## Computed band gaps for a set of crystals that contain lanthanum

Calculations with r2SCAN, carried out in VASP 6.6.1, gave the band gaps of 16 crystals that contain lanthanum shown in the table. Prior to these calculations, the structures were relaxed with PBE. The mean atomic mass was not calculated but followed directly from the formula of each crystal.

```
crystal              structure  mean atomic mass (u)  band gap (eV)
La10Si3Ge3               P-62m                   106          0.000
Sr2LaTaAs4                C2/m                    99          0.000
LaGaSe3                    R3c                    89          2.151
Cs2LaLuS4                 C2/m                    88          2.631
LaZnSbO                 P4/nmm                    86          0.237
LaPtSi3                   I4mm                    84          0.000
LaGa6Pd                 P4/mmm                    83          0.000
LaNi2Ge2                I4/mmm                    80          0.000
LaHfNO2                   Pmma                    73          1.712
La2AlBiO6                  R-3                    61          2.299
La3NbO7                   Cmcm                    57          3.320
La2ScTaO7                 Cmmm                    56          3.095
La3AlO6                   P3m1                    54          2.937
RbKLa2Sn4O12            I4/mmm                    53          1.637
LaNbGe2O6                 Amm2                    47          3.440
LaAlO3        cubic perovskite                    43          3.952
```

When the crystals were compared pairwise, the one with the higher mean atomic mass usually had the smaller band gap. For LaGaSe3 and LaNi2Ge2, the relation was reversed: LaGaSe3 had the higher mean atomic mass (89 u, compared with 80 u), yet its band gap (2.151 eV) was larger than that of LaNi2Ge2 (0.000 eV). An additional deviation was observed between Cs2LaLuS4 and RbKLa2Sn4O12. Compared with RbKLa2Sn4O12, Cs2LaLuS4 showed a higher mean atomic mass (88 u against 53 u), while its band gap was larger (2.631 eV against 1.637 eV).